### Table of volumes per atom: crystals that contain indium

Values: volumes per atom of 17 crystals that contain indium, obtained from vdW-DF-cx calculations run in SIESTA. Mean atomic mass comes from the formula, not from the calculations.

```
crystal           structure  volume per atom (Å³)  mean atomic mass (u)
InB3N4                P-43m                  8.12                    25
Na5In3O4               C2/m                 17.72                    44
Ga2InN3                P3m1                 13.10                    49
BaInH3     cubic perovskite                 15.77                    51
ScInSiS                P3m1                 24.30                    55
In2CdO4              spinel                 14.24                    58
NaInBrCl               P4mm                 25.97                    63
InBSbN                P-6m2                 19.55                    65
InF               CsCl type                 17.74                    67
In5AsN4                 R3m                 18.16                    71
Li2InPt               F-43m                 16.13                    81
In4SbAs2P               R3m                 29.90                    95
In2SbAs              P4/mmm                 25.90                   107
GaInTe2               P-6m2                 33.00                   110
GaInTe2                R-3m                 28.13                   110
GaInBiBr             P6_3mc                 33.96                   118
InSbTe3                 P-1                 31.41                   124
```

Where the mean atomic mass is higher, the volume per atom tends to be larger too. Compare Li2InPt and ScInSiS: the mean atomic mass is 81 u against 55 u, so higher for Li2InPt, but the volume per atom of Li2InPt, 16.13 Å³, is smaller than the 24.30 Å³ of ScInSiS. The same holds for In2CdO4 relative to Na5In3O4: with 58 u against 44 u, In2CdO4 has the higher mean atomic mass, and its volume per atom is nevertheless smaller, at 14.24 Å³ against 17.72 Å³.